The table holds 11 crystals that contain oxygen with their minimum direct gap and volume per atom, all calculated with rSCAN using VASP 6.6.1.

```
crystal	minimum direct gap (eV)	volume per atom (Å³)
BAsO4 (I-4)	5.85	11.44
SiGeO4 (I-4)	5.48	15.37
BaCaHf2O6 (Amm2)	4.63	13.98
Sc2Si2O7 (Fd-3m)	4.37	9.09
ZrO2 (rutile)	4.09	12.82
ZrSnPb2O6 (Fm-3m)	3.03	13.93
NaLaSn2O6 (Fm-3m)	2.51	13.06
Ba4SrO5 (I4/m)	2.50	20.38
TaNbO5 (Cmcm)	1.73	18.79
ScInCu2O4 (P-3m1)	1.57	13.23
TaAlSn2O6 (P4/mmm)	1.49	11.95
```

I checked whether the volume per atom tracks the minimum direct gap, and in this set it does not in any clear way. NaLaSn2O6 and Ba4SrO5 have nearly the same minimum direct gap (2.51 eV and 2.50 eV), but clearly different volumes per atom (13.06 Å³ and 20.38 Å³). I split the table: the 3 crystals that contain tin average 2.34 eV in minimum direct gap, the remaining ones 3.78 eV. The minimum direct gap of BAsO4, 5.85 eV, is the largest minimum direct gap here, while that of TaAlSn2O6, 1.49 eV, is the smallest minimum direct gap. I should keep in mind that some of these crystals are only hypothetical. The calculations say nothing about whether they can be made.